Calculated maximum gap near the Fermi level, distance to the site's neighbours and change in volume per atom for 14 bromine-doped crystals. Method r2SCAN+D3(BJ), program VASP 6.6.1.

| crystal | crystal structure | defect | max. gap near the Fermi level (eV) | mean distance to neighbours (Å) | change in volume (%) |
|---|---|---|---|---|---|
| GeS2 | P4_2/nmc | Br-doped, cell of 24 atoms | 1.1 | 2.56 | 3.07 |
| HfSnSe3S | P3m1 | Br-doped, cell of 24 atoms | 0.5 | 2.88 | 2.55 |
| Mo2Se3S | P3m1 | Br-doped, cell of 24 atoms | 0.6 | 2.64 | 1.63 |
| HfSnSe4 | P-3m1 | Br-doped, cell of 24 atoms | 0.6 | 2.89 | 1.27 |
| InSe | R3m | Br-doped, cell of 28 atoms | 0.7 | 2.84 | 1.13 |
| WSeS | P-3m1 | Br-doped, cell of 24 atoms | 0.5 | 2.65 | 0.17 |
| W2SeS3 | P3m1 | Br-doped, cell of 36 atoms | 0.3 | 2.66 | 0.04 |
| W2Mo2Se3S5 | P3m1 | Br-doped, cell of 36 atoms | 0.4 | 2.64 | 0.00 |
| Se | P3_121 | Br-doped, cell of 27 atoms | 0.5 | 2.64 | −0.03 |
| Ga4Se3S | Pm | Br-doped, cell of 32 atoms | 1.4 | 2.64 | −0.03 |
| W2Te2SeS | P3m1 | Br-doped, cell of 24 atoms | 0.4 | 2.63 | −0.15 |
| ZrSnSeS3 | P3m1 | Br-doped, cell of 24 atoms | 0.9 | 2.79 | −0.43 |
| Ga4Te3Se | P3m1 | Br-doped, cell of 32 atoms | 0.3 | 2.69 | −0.55 |
| MgI2 | CdI2 type | Br-doped, cell of 27 atoms | 4.2 | 2.72 | −1.01 |

No clear relation between distance to the site's neighbours and maximum gap near the Fermi level in this table.